The table lists mean nearest-neighbour distance, formation energy, bulk modulus and Young's modulus for 11 crystals of space group Pm, calculated with PET-OMat-S in UPET 0.3.1.

```json
[
  {"crystal": "Pt3IrGe4", "mean nearest-neighbour distance (Å)": 2.502, "formation energy (eV/atom)": -0.44, "bulk modulus (GPa)": 145, "Young's modulus (GPa)": 144.2},
  {"crystal": "ZnCu3Se3S", "mean nearest-neighbour distance (Å)": 2.326, "formation energy (eV/atom)": -0.26, "bulk modulus (GPa)": 67, "Young's modulus (GPa)": 38.0},
  {"crystal": "Nb3CoNi4Si4", "mean nearest-neighbour distance (Å)": 2.376, "formation energy (eV/atom)": -0.61, "bulk modulus (GPa)": 195, "Young's modulus (GPa)": 222.9},
  {"crystal": "Co3Mo3Si2GeSn", "mean nearest-neighbour distance (Å)": 2.359, "formation energy (eV/atom)": -0.11, "bulk modulus (GPa)": 175, "Young's modulus (GPa)": 124.2},
  {"crystal": "Hf2NiPtSi4", "mean nearest-neighbour distance (Å)": 2.517, "formation energy (eV/atom)": -0.57, "bulk modulus (GPa)": 152, "Young's modulus (GPa)": 140.7},
  {"crystal": "MnRhB2P2", "mean nearest-neighbour distance (Å)": 2.087, "formation energy (eV/atom)": -0.13, "bulk modulus (GPa)": 190, "Young's modulus (GPa)": 226.3},
  {"crystal": "AlGa2As3", "mean nearest-neighbour distance (Å)": 2.486, "formation energy (eV/atom)": -0.38, "bulk modulus (GPa)": 62, "Young's modulus (GPa)": 97.2},
  {"crystal": "ZrNb3Si4", "mean nearest-neighbour distance (Å)": 2.540, "formation energy (eV/atom)": -0.66, "bulk modulus (GPa)": 173, "Young's modulus (GPa)": 255.7},
  {"crystal": "Sn2Pb6Se5S3", "mean nearest-neighbour distance (Å)": 2.945, "formation energy (eV/atom)": -0.52, "bulk modulus (GPa)": 38, "Young's modulus (GPa)": 40.3},
  {"crystal": "TiNiIr2Si4", "mean nearest-neighbour distance (Å)": 2.356, "formation energy (eV/atom)": -0.40, "bulk modulus (GPa)": 137, "Young's modulus (GPa)": 55.1},
  {"crystal": "Ti3Ni4Si", "mean nearest-neighbour distance (Å)": 2.436, "formation energy (eV/atom)": -0.47, "bulk modulus (GPa)": 162, "Young's modulus (GPa)": 146.4}
]
```

The highest formation energy in the table belongs to Co3Mo3Si2GeSn (-0.11 eV/atom), the lowest to ZrNb3Si4 (-0.66 eV/atom). In general, where the formation energy is higher, the mean nearest-neighbour distance is smaller. Compare Pt3IrGe4 (formation energy -0.44 eV/atom, mean nearest-neighbour distance 2.502 Å) with Nb3CoNi4Si4 (formation energy -0.61 eV/atom, mean nearest-neighbour distance 2.376 Å). Here the crystal with the higher formation energy has the larger mean nearest-neighbour distance. The comparison of Co3Mo3Si2GeSn with ZnCu3Se3S gives a further deviation. Although the formation energy of Co3Mo3Si2GeSn is higher (-0.11 eV/atom against -0.26 eV/atom), the mean nearest-neighbour distance of Co3Mo3Si2GeSn is larger (2.359 Å against 2.326 Å).

Calculations of this kind do not show whether all of these crystals can be made. Some of them exist only on paper.